Calculated effective electron mass and minimum direct gap of crystals of three elements

Below you will find 12 crystals of three elements, together with their effective electron mass and minimum direct gap. These numbers were calculated using GPAW 26.7.0 and r2SCAN. These calculations start from crystal structures that had been relaxed with another method, namely PBE+D3(BJ). The mean atomic mass in the table is not a result of the calculations. It follows directly from the chemical formula.

| crystal | structure | electron mass (mₑ) | minimum direct gap (eV) | mean atomic mass (u) |
|---|---|---|---|---|
| MoTeSe | P-6m2 | 0.71 | 0.67 | 100.8 |
| MoSeS | P-6m2 | 0.64 | 0.94 | 69.0 |
| WSeS | P-6m2 | 0.44 | 1.07 | 98.3 |
| LiGaBr4 | Cmmm | 0.31 | 1.51 | 66.0 |
| MoSeS | R3m | 0.59 | 1.76 | 69.0 |
| Al3Ga5Se8 | P3m1 | 0.53 | 1.76 | 66.3 |
| WSeS | P6_3mc | 0.47 | 1.84 | 98.3 |
| ZnSnO2 | P4mm | 0.53 | 2.05 | 54.0 |
| BiIO | P4/nmm | 0.32 | 2.18 | 117.3 |
| TaSbCl8 | P2 | 2.33 | 2.23 | 58.6 |
| Al3Ga5S8 | P3m1 | 0.69 | 2.53 | 42.9 |
| BiBrO | P4/nmm | 0.38 | 2.74 | 101.6 |

The largest minimum direct gap in this table is that of BiBrO, 2.74 eV, while the smallest is that of MoTeSe, 0.67 eV. Sorting the table by minimum direct gap does not put the mean atomic mass into any recognisable order.